For 18 crystals that contain fluorine, the transverse speed of sound and shear modulus were calculated with PBEsol in the unnamed code and are given below.

| crystal | transverse speed of sound (km/s) | shear modulus (GPa) |
|---|---|---|
| ZrSF2 (P4/mmm) | 3.7 | 42.88 |
| YSc2F9 (Cmmm) | 3.7 | 36.83 |
| LuSc2F9 (Cmmm) | 3.4 | 39.30 |
| KNiF3 (cubic perovskite) | 3.2 | 41.27 |
| SrCa2F6 (P-3m1) | 3.2 | 37.63 |
| CaF2 (Pnnm) | 2.9 | 23.81 |
| KYF4 (R-3m) | 2.8 | 29.18 |
| LuYF6 (P2/m) | 2.8 | 43.88 |
| La2HSe2F (P-6m2) | 2.8 | 49.25 |
| CoF2 (rutile) | 2.7 | 33.24 |
| Ca2CdSe2F2 (P-4m2) | 2.5 | 29.25 |
| CsSnF3 (cubic perovskite) | 1.9 | 17.49 |
| KTiTlF6 (P3m1) | 1.5 | 10.46 |
| RbCOF3 (P2_1/c) | 1.4 | 5.54 |
| RbKAs2F12 (P-1) | 1.4 | 6.30 |
| ZrIn2F6 (C2/m) | 1.3 | 7.35 |
| RbSeCF3 (P2_1/c) | 1.1 | 3.79 |
| In2SiF6 (Fm-3m) | 1.0 | 4.02 |

In the table, RbSeCF3 has the lowest shear modulus, 3.79 GPa, and La2HSe2F the highest, 49.25 GPa. Crystals with a higher transverse speed of sound tend to have a higher shear modulus as well.

YSc2F9 and La2HSe2F do not follow this: YSc2F9 has the higher transverse speed of sound (3.7 km/s against 2.8 km/s), but its shear modulus is lower (36.83 GPa against 49.25 GPa). Averaged over the 3 crystals that contain rubidium, the shear modulus is 5.21 GPa, against 29.72 GPa for the rest.